Comparing volume per atom, band gap and formation energy among crystals of 5 elements

The table below lists the volume per atom, band gap and formation energy of 13 crystals of 5 elements. All values were calculated with LDA in CP2K. Measured band gaps are usually larger than those calculated with LDA.

```
crystal,structure,volume per atom (Å³),band gap (eV),formation energy (eV/atom)
Ga4In2SbAs3P2,P1,23.89,0.22,-0.266
Al10GaInP6N6,P1,14.87,0.00,-0.773
Al2Ga3InAs3N3,P31m,16.60,0.00,-0.444
GaAg2BSe3S,P1,19.96,1.04,-0.300
AlInCu2Sn2O8,C2/m,11.56,0.00,-1.606
Y2ScCu2AgO6,C2,14.16,2.51,-2.560
Bi2Sb2TeSe2S3,Cm,25.82,0.28,-0.247
Sn2Pb2TeSe2S,Pmmm,26.93,0.00,-0.415
AlGa2In3Sb4P2,C2,27.72,0.00,-0.164
Y4Mg2Ni2CuAg,Amm2,20.04,0.00,-0.354
Sc4Sb3AsTe4Se8,R3m,25.20,0.39,-0.817
GaAg2BSeS3,P1,18.45,1.37,-0.442
ScAl4GaIn2N8,Cm,11.98,2.16,-1.203
```

In most cases, a crystal whose formation energy is higher also has a volume per atom that is larger. The trend does not hold for Ga4In2SbAs3P2 and Sn2Pb2TeSe2S. Although the formation energy of Ga4In2SbAs3P2 is higher (-0.266 eV/atom compared with -0.415 eV/atom), its volume per atom of 23.89 Å³ is smaller than the 26.93 Å³ of Sn2Pb2TeSe2S. Averaged over the 4 crystals that contain antimony, the volume per atom comes to 25.66 Å³, compared with 17.17 Å³ for the others. Of the crystals in the table, AlGa2In3Sb4P2 has the largest volume per atom, 27.72 Å³, and AlInCu2Sn2O8 has the smallest, 11.56 Å³.